We used VASP with r2SCAN to calculate the band gap and net spin moment per atom of 16 crystals that contain sodium. The table shows what came out.

| crystal | band gap (eV) | net moment per atom (μB) |
|---|---|---|
| NaVMnF6 (P4_2nm) | 0.000 | 0.78 |
| NaNdMgHg (F-43m) | 0.000 | 1.13 |
| NaNiO2 (R-3m) | 0.000 | 0.25 |
| NaVAgF6 (F-43m) | 0.000 | 0.11 |
| Cs2NaVCl6 (Fm-3m) | 0.000 | 0.20 |
| Na2IrO3 (C2/m) | 0.000 | 0.17 |
| K3NaCrCl6 (R-3m) | 0.000 | 0.36 |
| NaFe4Sb12 (Im-3) | 0.000 | 0.18 |
| NaV2O5 (Cmcm) | 0.442 | 0.12 |
| Na3Ti2CoO6 (C2/m) | 0.750 | 0.17 |
| NaMnBi (P4/nmm) | 0.795 | 0.00 |
| NaMnF3 (cubic perovskite) | 0.854 | 1.00 |
| NaFeAs2O6 (R3) | 1.256 | 0.50 |
| Na2CuF4 (P2_1/c) | 1.573 | 0.14 |
| NaCrS2 (R-3m) | 1.684 | 0.75 |
| Na6MnCl8 (Fm-3m) | 3.747 | 0.33 |

Of all the crystals in the table, NaNdMgHg has the largest net spin moment per atom (1.13 μB) and NaMnBi the smallest (0.00 μB). For these crystals, the net spin moment per atom does not follow the band gap in any obvious way.